The table lists the Poisson's ratio and Young's modulus of 9 crystals of three elements, calculated with r2SCAN in the unnamed code.

```
crystal           structure  Poisson's ratio  Young's modulus (GPa)
KLuTe2                 R-3m             0.23                   50.7
BaTiSe3    cubic perovskite             0.30                   77.7
Ga2In5As7               R3m             0.28                   79.5
Li2ZrF6               P-31m             0.24                  102.7
Li2HfF6               P-31m             0.24                  105.2
Y2CuO4               I4/mmm             0.32                  178.1
Ga3AsN2               I-4m2             0.28                  178.2
KTaO3      cubic perovskite             0.23                  334.0
NbMoN2                P-6m2             0.26                  494.6
```

Sorting by Young's modulus gives no clear order in the Poisson's ratio.